**Lattice parameter c and effective electron mass for a set of crystals of space group I-42m that contain oxygen**

Here you find 11 crystals of space group I-42m that contain oxygen with their lattice parameter c and effective electron mass, all calculated with r2SCAN+rVV10 using the unnamed plane-wave code.

| crystal | c (Å) | electron mass (mₑ) |
|---|---|---|
| SrCaSn2O6 | 8.167 | 0.32 |
| Be3HgO4 | 7.906 | 0.32 |
| LaGa2BiO6 | 7.830 | 0.36 |
| KGe2BiO6 | 7.695 | 0.41 |
| KHf2BiO6 | 8.317 | 0.47 |
| KZr2BiO6 | 8.384 | 0.48 |
| LaYGa2O6 | 7.748 | 0.74 |
| LaLuGa2O6 | 7.717 | 0.82 |
| Be3CoO4 | 7.816 | 1.03 |
| KLaTi2O6 | 7.845 | 1.12 |
| KPb2BiO6 | 8.590 | 2.27 |

Among these crystals, knowing the lattice parameter c tells me little about the effective electron mass.

Calculations of this kind do not tell us whether all of these crystals can be made, and some of them exist only on paper.